Results for crystals that contain chlorine: band gaps

I've put the band gaps of 6 crystals that contain chlorine into the table below. The figures come from RPBE calculations run in GPAW. The crystal structures themselves come from an earlier relaxation with rev-vdW-DF2. The mean atomic masses come straight from the chemical formulae rather than from the calculations.

```json
[
  {"crystal": "CdPbSbCl", "structure": "P3m1", "mean atomic mass (u)": 119.2, "band gap (eV)": 0.000},
  {"crystal": "CdPbPCl", "structure": "P3m1", "mean atomic mass (u)": 96.5, "band gap (eV)": 0.000},
  {"crystal": "CdPbAsCl", "structure": "P3m1", "mean atomic mass (u)": 107.5, "band gap (eV)": 0.000},
  {"crystal": "Mg2PCl", "structure": "R3m", "mean atomic mass (u)": 28.8, "band gap (eV)": 0.536},
  {"crystal": "CrCl3", "structure": "R-3", "mean atomic mass (u)": 39.6, "band gap (eV)": 1.753},
  {"crystal": "PbCl2", "structure": "P6_3mc", "mean atomic mass (u)": 92.7, "band gap (eV)": 3.125}
]
```

Split the table into the 3 crystals that contain cadmium and the rest, and the mean band gap is 0.000 eV in the first group and 1.805 eV in the second. On the whole, crystals with a higher mean atomic mass have a smaller band gap, though not without exceptions. PbCl2 goes against this: its mean atomic mass is higher than that of Mg2PCl (92.7 u against 28.8 u), yet its band gap is larger (3.125 eV against 0.536 eV).